# Calculated minimum direct gap and ionisation energy of films with (110) faces

The minimum direct gap and ionisation energy of 8 films with (110) faces were calculated with HSEsol. The program was VASP. The results are in the table. Structure relaxation was done earlier, with PBE.

```json
[
  {"crystal": "SiO2(110)", "crystal structure": "C222_1", "film": "4.4 Å", "minimum direct gap (eV)": 7.279, "ionisation energy (eV)": 9.721},
  {"crystal": "LiGaTe2(110)", "crystal structure": "I-42d", "film": "9.1 Å", "minimum direct gap (eV)": 2.683, "ionisation energy (eV)": 6.207},
  {"crystal": "GaCuSe2(110)", "crystal structure": "I-42d", "film": "6.0 Å", "minimum direct gap (eV)": 1.902, "ionisation energy (eV)": 6.142},
  {"crystal": "InN(110)", "crystal structure": "zinc blende", "film": "5.4 Å", "minimum direct gap (eV)": 1.432, "ionisation energy (eV)": 5.912},
  {"crystal": "ZnTe(110)", "crystal structure": "zinc blende", "film": "8.7 Å", "minimum direct gap (eV)": 2.537, "ionisation energy (eV)": 5.839},
  {"crystal": "InAs(110)", "crystal structure": "zinc blende", "film": "10.9 Å", "minimum direct gap (eV)": 1.119, "ionisation energy (eV)": 5.310},
  {"crystal": "SiGe(110)", "crystal structure": "zinc blende", "film": "9.9 Å, H-capped", "minimum direct gap (eV)": 1.679, "ionisation energy (eV)": 4.975},
  {"crystal": "InSb(110)", "crystal structure": "zinc blende", "film": "14.1 Å", "minimum direct gap (eV)": 0.915, "ionisation energy (eV)": 4.966}
]
```

The ionisation energy ranges from 4.966 eV for InSb(110) to 9.721 eV for SiO2(110). Sort the crystals by ionisation energy. The minimum direct gap then mostly grows as well. So a higher ionisation energy tends to mean a larger minimum direct gap. The trend has exceptions. One is GaCuSe2(110). Its ionisation energy is 6.142 eV, above the 5.839 eV of ZnTe(110). But its minimum direct gap, 1.902 eV, is smaller than the 2.537 eV of ZnTe(110).